Calculations with optB88-vdW in SIESTA 5.4.2 provided the shear modulus and band gap for the 11 crystals that contain fluorine in the following table.

```
crystal	shear modulus (GPa)	band gap (eV)
CaCdPF (P4/nmm)	29	1.3
InF3 (R-3c)	23	3.8
PbF2 (fluorite)	26	4.4
SrF2 (fluorite)	34	6.7
Sr2NF (R-3m)	41	1.5
CdF2 (fluorite)	26	2.9
CdPbPF (P4/nmm)	20	0.7
AlF3 (R-3c)	66	7.8
BaSrF4 (R-3m)	30	6.6
HgF2 (fluorite)	12	1.2
GaF3 (R-3c)	48	4.6
```

Where the band gap is larger, the shear modulus is in most cases higher too. Compared with CaCdPF, InF3 has the larger band gap (3.8 eV against 1.3 eV), but its shear modulus, 23 GPa, is lower than the 29 GPa of CaCdPF. At 7.8 eV, the band gap of AlF3 is the largest in the table, while CdPbPF has the smallest, 0.7 eV.